Computed band gaps of crystals of three elements

We calculated band gaps for 10 crystals of three elements. The method was HLE16. The program was VASP. The results are listed below. The crystal structures were relaxed with HSE06 before these calculations. Mean atomic masses were not calculated by the method. They are taken from the formula.

| crystal | structure | mean atomic mass (u) | band gap (eV) |
|---|---|---|---|
| SrPb3O4 | I4mm | 96.65 | 3.116 |
| NiWO4 | P2/c | 51.09 | 0.657 |
| BeCN2 | I-42d | 12.26 | 4.803 |
| SrZn2P2 | P-3m1 | 56.07 | 1.729 |
| Co2As2O7 | C2/m | 34.52 | 0.000 |
| SrCa4O5 | C2/m | 32.79 | 4.584 |
| HfCu2Se3 | C2/m | 90.42 | 1.048 |
| AlInAs2 | P3m1 | 72.91 | 0.885 |
| InCuO2 | R-3m | 52.59 | 1.107 |
| Ba4P2O | Cmce | 89.61 | 1.944 |

In this table, mean atomic mass and band gap show no clear relation. The 3 crystals that contain strontium have a mean band gap of 3.143 eV. The others have a mean of 1.492 eV.